# Screening results: minimum direct gap and electron affinity for films with (110) faces

Here are 8 films with (110) faces with their minimum direct gap and electron affinity. Every value was computed with PBE+D3, and the runs were done in SIESTA. Structural relaxation was done in a separate step with PBE, ahead of these calculations.

| crystal | crystal structure | film | minimum direct gap (eV) | electron affinity (eV) |
|---|---|---|---|---|
| SiGeO4(110) | C222_1 | 10.1 Å | 3.884 | 4.5 |
| In2Si2O7(110) | C2/m | 10.5 Å | 2.129 | 5.1 |
| GaP(110) | zinc blende | 11.7 Å | 1.848 | 4.0 |
| Na2LiGaAs2(110) | Cmce | 4.6 Å | 1.109 | 2.7 |
| Mg2As2O7(110) | C2/m | 5.2 Å | 3.143 | 4.1 |
| GeSnO4(110) | I4_1md | 9.4 Å | 1.375 | 6.5 |
| SiO2(110) | rutile | 12.0 Å | 3.807 | 4.2 |
| ZnGeP2(110) | I-42d | 5.8 Å | 0.431 | 5.0 |

GeSnO4(110) stands out with the largest electron affinity in the table (6.5 eV), and Na2LiGaAs2(110) has the smallest electron affinity (2.7 eV). We see no clear connection between the electron affinity and the minimum direct gap across these crystals. A nearly equal electron affinity, 5.1 eV for In2Si2O7(110) and 5.0 eV for ZnGeP2(110), does not mean a similar minimum direct gap: here it is 2.129 eV against 0.431 eV. Of all the crystals, 3 contain germanium. Their mean electron affinity is 5.3 eV, against 4.0 eV for the remaining ones.